The transverse speed of sound and Young's modulus shown here for 15 crystals that contain silver were obtained by calculation, with PBEsol as the method and the unnamed code as the program. The mean atomic mass is not a calculated result. It follows directly from the formula.

| crystal | structure | mean atomic mass (u) | transverse speed of sound (km/s) | Young's modulus (GPa) |
|---|---|---|---|---|
| CuAg3Br4 | P-43m | 88.3 | 1.0 | 14.90 |
| LiAgCl2 | Pmmn | 46.4 | 1.7 | 34.60 |
| Na3LiAgBr2Cl3 | Imm2 | 45.0 | 2.0 | 35.06 |
| CdAg2SnTe3S | Cm | 107.7 | 1.5 | 37.34 |
| ZnAg2SnSe3S | Cm | 83.6 | 1.7 | 45.38 |
| AgSb2 | P2_1/c | 117.1 | 1.6 | 46.72 |
| LiCdAgSiS4 | I-4 | 47.9 | 2.2 | 51.00 |
| InAgTeSe | P1 | 107.3 | 1.8 | 64.47 |
| Ba2Ag2BiAs | P-6m2 | 129.1 | 1.9 | 66.82 |
| CuAg5Sn6 | R-3 | 109.6 | 1.7 | 67.10 |
| ZnCuAgGeS4 | I-4 | 54.7 | 2.4 | 73.84 |
| Al2CuAg | P-6m2 | 56.3 | 2.6 | 112.87 |
| Ca3Ag3AsP2 | P-62m | 64.5 | 2.9 | 114.81 |
| YAgSi | P-62m | 75.0 | 3.1 | 153.43 |
| AgPtW3Mo3 | Pmmm | 142.8 | 2.8 | 314.30 |

The transverse speed of sound spans from 1.0 km/s for CuAg3Br4 up to 3.1 km/s for YAgSi. If we compare the Young's modulus with the transverse speed of sound, we find that the two rise together for the most part. CuAg5Sn6 does not fit this tendency: its Young's modulus is higher than that of Na3LiAgBr2Cl3 (67.10 GPa against 35.06 GPa), yet its transverse speed of sound is lower (1.7 km/s against 2.0 km/s). Another case runs against the tendency. CdAg2SnTe3S has a higher Young's modulus than LiAgCl2, 37.34 GPa compared with 34.60 GPa, but its transverse speed of sound of 1.5 km/s is lower than the 1.7 km/s found for LiAgCl2. If we separate out the 3 crystals that contain tin, their mean transverse speed of sound is 1.6 km/s, against 2.2 km/s for the rest.